Calculated outward shift of the neighbours and maximum shift of a host atom of point defects in crystals that contain hafnium

The table below lists the outward shift of the neighbours and maximum shift of a host atom of 10 point defects in crystals that contain hafnium, as calculated with MACE-MPA-0 in MACE.

| crystal | crystal structure | defect | mean outward shift of neighbours (Å) | max. shift of a host atom (Å) |
|---|---|---|---|---|
| HfTaCN | Cm | Ta vacancy (site 2 of 3), cell of 23 atoms | 0.09 | 0.1 |
| ZrHf3O8 | Pmm2 | Zr-on-Hf antisite (site 1 of 2), cell of 48 atoms | 0.03 | 0.0 |
| Hf6Al2CN | C2/m | Hf vacancy (next to 1 C and 1 N), cell of 29 atoms | 0.05 | 0.2 |
| Hf2Cu | I4/mmm | Hf-on-Cu antisite, cell of 27 atoms | 0.03 | 0.1 |
| Hf2NbVO8 | Cmm2 | O vacancy (site 4 of 4), cell of 23 atoms | 0.18 | 0.3 |
| HfNbC2 | P4/mmm | Hf vacancy, cell of 31 atoms | 0.04 | 0.1 |
| Sr2HfTiO6 | I4/m | Ti vacancy, cell of 39 atoms | 0.09 | 0.2 |
| Hf2CN | R-3m | C-on-N antisite, cell of 28 atoms | −0.01 | 0.0 |
| Hf2SiSnO8 | I-4m2 | Hf vacancy (8-fold site), cell of 23 atoms | 0.26 | 0.4 |
| ZrHfNbN3 | Imm2 | Nb vacancy, cell of 29 atoms | 0.06 | 0.1 |

At the upper end of the range, the Hf vacancy in Hf2SiSnO8 reaches an outward shift of the neighbours of 0.26 Å. At the lower end stands the C-on-N antisite in Hf2CN, with −0.01 Å. On the whole, outward shift of the neighbours and maximum shift of a host atom move in the same direction across the table, although individual crystals depart from this. One departure from the trend concerns the Ta vacancy in HfTaCN and the Hf vacancy in Hf6Al2CN. With an outward shift of the neighbours of 0.09 Å, the Ta vacancy in HfTaCN lies above the Hf vacancy in Hf6Al2CN at 0.05 Å, but its maximum shift of a host atom, 0.1 Å, is smaller than that of the Hf vacancy in Hf6Al2CN, 0.2 Å. The 4 crystals that contain oxygen have a mean outward shift of the neighbours of 0.14 Å, compared with 0.04 Å for the others.